The table lists the band gap and ionisation energy of 9 films with (010) faces. All values were calculated with HSE06@PBE in GPAW. The calculations used structures relaxed earlier with r2SCAN.

| crystal | crystal structure | film | band gap (eV) | ionisation energy (eV) |
|---|---|---|---|---|
| AlGa2InP4(010) | Cm | 3.9 Å | 2.762 | 6.22 |
| SiGe3(010) | Imm2 | 6.5 Å, H-capped | 1.496 | 4.80 |
| In3AsP2(010) | Imm2 | 6.3 Å | 1.042 | 5.39 |
| Si5Sn(010) | Imm2 | 5.9 Å, H-capped | 1.745 | 4.65 |
| ZnCdHgTe3(010) | Imm2 | 6.7 Å | 1.870 | 5.48 |
| AlIn2P3(010) | Cc | 3.5 Å | 2.918 | 6.01 |
| HfSiO4(010) | Cmmm | 9.8 Å | 3.062 | 8.02 |
| BaSnS2(010) | P2_1/c | 6.0 Å | 2.812 | 4.38 |
| CaCl2(010) | Pnnm | 6.5 Å | 6.685 | 8.76 |

No crystal in the table exceeds the ionisation energy of CaCl2(010), which is 8.76 eV. None falls below that of BaSnS2(010), which is 4.38 eV. Crystals with a higher ionisation energy mostly have a larger band gap as well. An exception appears with In3AsP2(010) and BaSnS2(010). With 5.39 eV, In3AsP2(010) has the higher ionisation energy, while BaSnS2(010) has 4.38 eV. The band gap of In3AsP2(010), 1.042 eV, is smaller than the 2.812 eV of BaSnS2(010).